The table below lists the density of states near the Fermi level, surface energy and work function of 12 films with (010) faces that contain oxygen, calculated with r2SCAN in the unnamed code.

| crystal | crystal structure | film | DOS within 0.2 eV of the Fermi level (states/eV per atom) | surface energy (J/m²) | work function (eV) |
|---|---|---|---|---|---|
| TiNbO4(010) | Cmmm | 6.8 Å | 0.7 | 0.7 | 4.04 |
| ScWO4(010) | Cmmm | 13.9 Å | 0.4 | 0.8 | 4.32 |
| TiIr2WO8(010) | Immm | 9.7 Å | 0.6 | 1.8 | 5.64 |
| HfNbO4(010) | Pmmn | 3.6 Å | 0.2 | 0.9 | 3.29 |
| AlWO4(010) | P2_1/c | 6.8 Å | 0.4 | 1.2 | 4.59 |
| YWO4(010) | Cmmm | 10.3 Å | 0.4 | 0.7 | 3.70 |
| LiNb2O5(010) | Pmmn | 18.2 Å | 0.2 | 0.9 | 3.11 |
| TiIrO4(010) | Cmmm | 6.4 Å | 0.6 | 1.0 | 6.17 |
| Cd5HgO6(010) | C2/m | 10.0 Å | 0.2 | 1.5 | 4.87 |
| HfWO4(010) | Pmn2_1 | 9.8 Å | 0.3 | 1.3 | 5.07 |
| Ba6NO3F2(010) | C2/m | 5.9 Å | 0.3 | 0.5 | 2.19 |
| TiNb3O8(010) | Cmmm | 6.9 Å | 0.7 | 0.9 | 3.97 |

Work function ranges from 2.19 eV for Ba6NO3F2(010) up to 6.17 eV for TiIrO4(010). As a general tendency, a larger work function goes with a higher surface energy in this table. Compare TiNbO4(010) with LiNb2O5(010). The work function of TiNbO4(010) is larger (4.04 eV against 3.11 eV), yet its surface energy (0.7 J/m²) is lower than that of LiNb2O5(010) (0.9 J/m²).